**Table of elastic constant C33 and transverse speed of sound for crystals that contain platinum**

Listed are 7 crystals that contain platinum with their elastic constant C33 and transverse speed of sound, as calculated with MACE-MPA-0 in MACE 0.3.16.

| crystal | C33 (GPa) | transverse speed of sound (km/s) |
|---|---|---|
| PtRu5 (P-6m2) | 558 | 3.567 |
| Fe2Ni3Pt2 (I4/mmm) | 236 | 2.560 |
| Al2CoPt3 (P4mm) | 199 | 1.901 |
| AlInPt6 (P4/mmm) | 267 | 1.947 |
| PtPb (NiAs type) | 190 | 1.354 |
| Al4CuPt (P4/mmm) | 199 | 2.618 |
| FeCoNiPt (P4/mmm) | 326 | 2.911 |

The elastic constant C33 broadly follows the transverse speed of sound: crystals whose transverse speed of sound is higher mostly have a higher elastic constant C33. Although the transverse speed of sound of Al4CuPt is higher than that of AlInPt6 (2.618 km/s against 1.947 km/s), its elastic constant C33 is lower (199 GPa against 267 GPa). PtRu5 has the highest transverse speed of sound in the table, at 3.567 km/s, and PtPb the lowest, at 1.354 km/s.